**Effective electron mass, volume per atom and effective hole mass computed for crystals of space group P3m1**

Listed below are the effective electron mass, volume per atom and effective hole mass of 12 crystals of space group P3m1. All values were calculated with PBEsol using GPAW.

| crystal | electron mass (mₑ) | volume per atom (Å³) | hole mass (mₑ) |
|---|---|---|---|
| Si3PbC4 | 0.343 | 12.1 | 0.58 |
| Mg8SeS7 | 0.246 | 23.0 | 0.71 |
| HfSi4C5 | 1.038 | 11.4 | 0.71 |
| Sn5PbC6 | 0.049 | 16.2 | 0.14 |
| NaBiTeSe | 0.281 | 34.6 | 0.14 |
| Si4GeC5 | 0.340 | 10.7 | 0.56 |
| ZnCdSe2 | 0.071 | 25.1 | 0.20 |
| Cd6SeS5 | 0.099 | 25.1 | 0.32 |
| ZrSi3C4 | 0.230 | 11.7 | 0.21 |
| BeCd2S3 | 0.175 | 21.0 | 0.39 |
| Cu2AuI3 | 0.097 | 28.6 | 0.31 |
| Zn8Se3S5 | 0.140 | 20.3 | 0.39 |

An effective electron mass of 1.038 mₑ is calculated for HfSi4C5, the largest value in the table. The smallest, 0.049 mₑ, belongs to Sn5PbC6. Crystals with a larger effective electron mass tend to have a larger effective hole mass as well. An exception is NaBiTeSe: its effective electron mass is larger than that of Cd6SeS5 (0.281 mₑ against 0.099 mₑ), yet its effective hole mass is smaller (0.14 mₑ against 0.32 mₑ). For the 4 crystals that contain silicon, the effective electron mass averages 0.488 mₑ. The remaining crystals average 0.145 mₑ.